Minimum optical phonon frequency, maximum zone-centre phonon frequency without LO shift and mean nearest-neighbour distance across a set of crystals of two elements

The table below lists the minimum optical phonon frequency, maximum zone-centre phonon frequency without LO shift and mean nearest-neighbour distance of 8 crystals of two elements. All values were calculated with AM05 in VASP.

| crystal | structure | min. optical phonon at Γ (cm⁻¹) | max. phonon at Γ, no LO shift (cm⁻¹) | mean nearest-neighbour distance (Å) |
|---|---|---|---|---|
| B6P | R-3m | 324.45 | 1059.51 | 1.76 |
| Au2S | Pn-3m | 24.11 | 403.45 | 2.27 |
| CoSi | P2_13 | 212.02 | 446.60 | 2.29 |
| Al2Ru | Fddd | 134.69 | 474.67 | 2.57 |
| MgS | NiAs type | 171.78 | 410.60 | 2.60 |
| ZrNi3 | Cu3Au type | 160.37 | 253.35 | 2.61 |
| CdTe | wurtzite | 27.93 | 140.94 | 2.82 |
| LaPd3 | Cu3Au type | 104.20 | 159.65 | 2.93 |

When the crystals are compared, those with a larger mean nearest-neighbour distance usually show a lower maximum zone-centre phonon frequency without LO shift, though there may be exceptions. Al2Ru departs from this tendency: its mean nearest-neighbour distance is larger than that of Au2S (2.57 Å against 2.27 Å), yet its maximum zone-centre phonon frequency without LO shift is higher (474.67 cm⁻¹ against 403.45 cm⁻¹). Among these crystals, the mean nearest-neighbour distance is largest for LaPd3 (2.93 Å) and smallest for B6P (1.76 Å).